Below are minimum direct gap, ionisation energy and electron affinity of 10 films with (11-20) faces. All values were calculated in GPAW with local orbitals with PBE.

| crystal | crystal structure | film | minimum direct gap (eV) | ionisation energy (eV) | electron affinity (eV) |
|---|---|---|---|---|---|
| CaMg2Bi2(11-20) | P-3m1 | 7.2 Å | 0.4 | 4.2 | 3.845 |
| Ge3Sn(11-20) | R3m | 6.4 Å, H-capped | 1.2 | 4.5 | 3.546 |
| CaZrBi2(11-20) | R-3m | 4.3 Å | 0.8 | 4.3 | 3.628 |
| CdPbTeSe(11-20) | R3m | 4.4 Å | 2.2 | 5.1 | 3.055 |
| CdSiN2(11-20) | R3m | 7.9 Å | 0.5 | 5.1 | 4.621 |
| AlBN2(11-20) | R3m | 5.7 Å | 2.8 | 5.3 | 2.640 |
| GeTe(11-20) | R3m | 10.6 Å | 0.7 | 4.8 | 4.019 |
| GaAuTeS(11-20) | R3m | 6.4 Å | 0.5 | 4.7 | 4.262 |
| InCuO2(11-20) | R-3m | 10.1 Å | 0.2 | 4.5 | 4.345 |
| GaInSb2(11-20) | P3m1 | 9.1 Å | 1.1 | 4.6 | 3.626 |

The largest minimum direct gap belongs to AlBN2(11-20), at 2.8 eV. The smallest minimum direct gap belongs to InCuO2(11-20), at 0.2 eV. Crystals with a larger electron affinity mostly have a smaller minimum direct gap. CdSiN2(11-20) is an exception: its electron affinity is larger than that of CaMg2Bi2(11-20) (4.621 eV against 3.845 eV), yet its minimum direct gap is larger (0.5 eV against 0.4 eV).